Carbon vacancies in crystals that contain carbon and their computed density of states near the Fermi level and defect formation energy

The table below lists density of states near the Fermi level and defect formation energy for 13 carbon vacancies in crystals that contain carbon, all calculated with r2SCAN in the unnamed code.

| crystal | crystal structure | defect | DOS within 0.4 eV of the Fermi level (states/eV per atom) | defect formation energy (eV) |
|---|---|---|---|---|
| La2C3 | I-43d | C vacancy, cell of 39 atoms | 0.514 | 0.39 |
| Ta2CN | P3m1 | C vacancy, cell of 35 atoms | 0.448 | 0.35 |
| TaNbC2 | P-6m2 | C vacancy (next to 2 Nb and 3 Ta), cell of 47 atoms | 0.357 | 1.56 |
| Hf3Ti3C2N4 | Cm | C vacancy (next to 2 Hf and 4 Ti), cell of 35 atoms | 0.321 | 2.04 |
| Nb2WCN2 | P3m1 | C vacancy, cell of 23 atoms | 0.320 | 3.45 |
| TiWSi3C5 | P3m1 | C vacancy (next to 1 Si and 3 Ti), cell of 39 atoms | 0.310 | 1.76 |
| ZrTa3C4 | P2_1/m | C vacancy (next to 3 Ta and 3 Zr), cell of 31 atoms | 0.304 | 1.17 |
| In2CN | R-3m | C vacancy, cell of 27 atoms | 0.286 | −3.29 |
| TiNbC2 | P4/mmm | C vacancy (next to 4 Nb and 2 Ti), cell of 31 atoms | 0.279 | 0.67 |
| Zr4WC5 | R-3m | C vacancy (site 1 of 3), cell of 29 atoms | 0.242 | 1.15 |
| ScNbC2 | R-3m | C vacancy, −0.5% biaxial strain in the (0001) plane, cell of 27 atoms | 0.206 | 0.61 |
| Si4GeSnC4 | Cm | C vacancy (site 1 of 4), cell of 29 atoms | 0.179 | 1.37 |
| Si6GeC5 | Pmm2 | C vacancy (site 3 of 3), cell of 47 atoms | 0.061 | 4.07 |

In this table, the defect formation energy and the density of states near the Fermi level show no clear relation to each other. At one end of the density of states near the Fermi level range we find the C vacancy in La2C3 with 0.514 states/eV per atom, and at the other end the C vacancy in Si6GeC5 with 0.061 states/eV per atom.